In this round I calculated minimum direct gaps for 6 crystals of space group Pmm2 that contain selenium using VASP 6.6.1 with HSEsol, and I list the values here. The crystal structures used here had already been relaxed with PBE before I ran these calculations. The mean atomic mass column is taken from the formulas and not from any of the runs.

| crystal | mean atomic mass (u) | minimum direct gap (eV) |
|---|---|---|
| CsBiTeSe | 137.12 | 1.1 |
| MgHgTeSe | 107.87 | 1.0 |
| CsScTeSe | 96.11 | 2.4 |
| ZnPbSeS | 95.90 | 0.9 |
| TaVSe5 | 89.54 | 0.9 |
| ZnCdSeS | 72.21 | 1.8 |

Knowing the minimum direct gap of a crystal here tells me little about its mean atomic mass.